## Computed maximum atomic spin moment and maximum gap near the Fermi level of chromium-doped crystals

Here you find 10 chromium-doped crystals. For each of them, the maximum atomic spin moment and maximum gap near the Fermi level were calculated with r2SCAN in VASP, and the table shows the results.

| crystal | crystal structure | defect | max. spin moment of an atom (μB) | max. gap near the Fermi level (eV) |
|---|---|---|---|---|
| SiC | P6_3mc | Cr-doped, cell of 48 atoms | 2.07 | 1.370 |
| Al2SiO5 | Pnma | Cr-doped, cell of 32 atoms | 1.84 | 1.970 |
| MnSnO3 | R-3 | Cr-doped, cell of 40 atoms | 4.53 | 1.179 |
| CuSbS2 | Pnma | Cr-doped, cell of 32 atoms | 3.96 | 0.294 |
| Rb4Ni3Pd3S8 | C2 | Cr-doped, cell of 36 atoms | 3.60 | 0.711 |
| CaV2O5 | Pmmn | Cr-doped, cell of 32 atoms | 2.03 | 0.543 |
| Hf3N4 | I-43d | Cr-doped, cell of 28 atoms | 2.25 | 0.570 |
| MgRh2O4 | spinel | Cr-doped, cell of 28 atoms | 2.86 | 1.543 |
| BiFeO3 | R3c | Cr-doped, cell of 30 atoms | 4.00 | 1.291 |
| ZnS | P6_3mc | Cr-doped, cell of 36 atoms | 3.66 | 1.223 |

No clear connection between the maximum atomic spin moment and the maximum gap near the Fermi level can be seen in this table. Averaged over the 5 crystals that contain oxygen, the maximum gap near the Fermi level comes to 1.305 eV. The other crystals average 0.834 eV. Of all crystals in the table, Cr-doped Al2SiO5 has the largest maximum gap near the Fermi level (1.970 eV), and Cr-doped CuSbS2 has the smallest maximum gap near the Fermi level (0.294 eV). The maximum atomic spin moment is practically the same for Cr-doped SiC (2.07 μB) and for Cr-doped CaV2O5 (2.03 μB). Even so, the maximum gap near the Fermi level of Cr-doped SiC is 1.370 eV and that of Cr-doped CaV2O5 is 0.543 eV.